# Computed outward shift of the neighbours, gap between filled and empty levels and maximum shift of a host atom in hafnium vacancies

Shown below are 9 hafnium vacancies with their outward shift of the neighbours, gap between filled and empty levels and maximum shift of a host atom. All values were calculated with PBE+D3(BJ) using VASP.

| crystal | crystal structure | defect | mean outward shift of neighbours (Å) | gap between filled and empty levels (eV) | max. shift of a host atom (Å) |
|---|---|---|---|---|---|
| ZrHfSe4 | P-3m1 | Hf vacancy, cell of 23 atoms | -0.04 | 0.0 | 0.06 |
| ZrHf2Se3S3 | P3m1 | Hf vacancy (site 1 of 2), cell of 35 atoms | 0.18 | 0.4 | 1.07 |
| HfSeS | P3m1 | Hf vacancy (next to 6 S), cell of 35 atoms | 0.28 | 0.3 | 1.16 |
| HfSe2 | CdI2 type | Hf vacancy, −0.75% biaxial strain in the (0001) plane, cell of 26 atoms | 0.01 | 0.4 | 1.04 |
| HfPtSnSe6 | P3m1 | Hf vacancy, cell of 35 atoms | 0.00 | 0.0 | 0.20 |
| HfCl4 | P2/c | Hf vacancy, cell of 29 atoms | -0.41 | 1.3 | 2.21 |
| Hf4Se7S | Cm | Hf vacancy (site 3 of 4), cell of 23 atoms | -0.01 | 0.4 | 0.85 |
| ZrHfSe2S2 | P-3m1 | Hf vacancy, cell of 23 atoms | 0.08 | 0.0 | 0.80 |
| Zr2Hf2Se7S | Pm | Hf vacancy (next to 1 S and 5 Se), cell of 23 atoms | 0.06 | 0.0 | 0.70 |

There is a tendency for a larger maximum shift of a host atom to go with a larger gap between filled and empty levels. One counterexample is the Hf vacancy in HfSeS, whose maximum shift of a host atom of 1.16 Å is larger than that of the Hf vacancy in HfSe2 (1.04 Å), although its gap between filled and empty levels, 0.3 eV, is smaller than the 0.4 eV of the Hf vacancy in HfSe2. The largest maximum shift of a host atom in the table belongs to the Hf vacancy in HfCl4 (2.21 Å), the smallest to the Hf vacancy in ZrHfSe4 (0.06 Å).